Density and formation energy of crystals that contain tellurium

The density and formation energy shown below were not measured but calculated, with PBEsol in VASP, for 11 crystals that contain tellurium.

| crystal | density (g/cm³) | formation energy (eV/atom) |
|---|---|---|
| Hg2SnTeSe2 (Imm2) | 8.815 | -0.2140 |
| Pb4Te3Se (Pm-3m) | 8.312 | -0.3889 |
| ScTlTe2 (P4/mmm) | 7.949 | -0.4451 |
| CdHg3Te3Se (Pmm2) | 7.400 | -0.2227 |
| ZnCdHg2Te4 (P-42m) | 6.905 | -0.2573 |
| Hf4TeSe2S5 (Cm) | 6.757 | -1.4219 |
| Cd4Te2SeS (Amm2) | 5.611 | -0.4565 |
| MgZnCd4Te6 (Cm) | 5.482 | -0.4503 |
| Sc2TeO2 (I4/mmm) | 5.228 | -2.8395 |
| Ba4Ge2TeSe4S3 (Pm) | 4.948 | -1.3692 |
| Be3Cd3TeS5 (P3m1) | 4.417 | -0.5972 |

Of all the crystals listed, Hg2SnTeSe2 has the highest formation energy (-0.2140 eV/atom) and Sc2TeO2 the lowest (-2.8395 eV/atom). The formation energy and the density generally go up together here: where the formation energy is higher, the density is usually higher too. An exception can be found in CdHg3Te3Se and Pb4Te3Se. With -0.2227 eV/atom, CdHg3Te3Se has a higher formation energy than Pb4Te3Se with -0.3889 eV/atom, yet its density (7.400 g/cm³) is lower than the density of Pb4Te3Se (8.312 g/cm³). ScTlTe2 and MgZnCd4Te6 are close in formation energy, at -0.4451 eV/atom and -0.4503 eV/atom, but they differ clearly in density, which is 7.949 g/cm³ for ScTlTe2 and 5.482 g/cm³ for MgZnCd4Te6. It can also help to split the table into groups. The 3 crystals that contain mercury have a mean formation energy of -0.2313 eV/atom, while the rest have a mean of -0.9961 eV/atom.